Each row gives the volume per atom, minimum direct gap and effective hole mass of one of 14 crystals of four elements, as calculated with r2SCAN in the unnamed plane-wave code.

| crystal | structure | volume per atom (Å³) | minimum direct gap (eV) | hole mass (mₑ) |
|---|---|---|---|---|
| Pb4TeSe2S | P3m1 | 37.6 | 1.36 | 0.5 |
| Zn3Cd2Te3Se2 | Cm | 28.6 | 1.20 | 0.2 |
| MgCdPb2P4 | I-4 | 26.8 | 0.31 | 0.1 |
| AlGa2SbP2 | Imm2 | 23.0 | 1.08 | 0.2 |
| Al2CuPSe2 | I-4m2 | 21.2 | 1.34 | 0.5 |
| Al2Ga2AsP3 | Cm | 21.0 | 1.99 | 0.2 |
| CuAu2PS4 | I-4 | 19.6 | 0.75 | 0.7 |
| ZrPbSeO2 | P4/mmm | 19.0 | 1.44 | 0.2 |
| AlGa2In2N5 | I-4m2 | 12.7 | 1.23 | 0.3 |
| LuYV2O8 | I-4 | 11.6 | 3.06 | 2.2 |
| YSc3Al2N6 | C2 | 11.0 | 1.78 | 0.4 |
| BaTiAl2O6 | R32 | 10.8 | 1.97 | 1.0 |
| YAl2GaN4 | I4/mmm | 10.6 | 2.29 | 0.5 |
| NaLi3H8N4 | C2 | 8.9 | 3.28 | 2.9 |

Volume per atom ranges from 8.9 Å³ for NaLi3H8N4 to 37.6 Å³ for Pb4TeSe2S. As a rule, a larger minimum direct gap goes with a smaller volume per atom, though not in every case. Pb4TeSe2S goes against this: its minimum direct gap is larger than that of CuAu2PS4 (1.36 eV against 0.75 eV), yet its volume per atom is larger (37.6 Å³ against 19.6 Å³). The 3 crystals that contain lead have a mean volume per atom of 27.8 Å³, the others one of 16.3 Å³.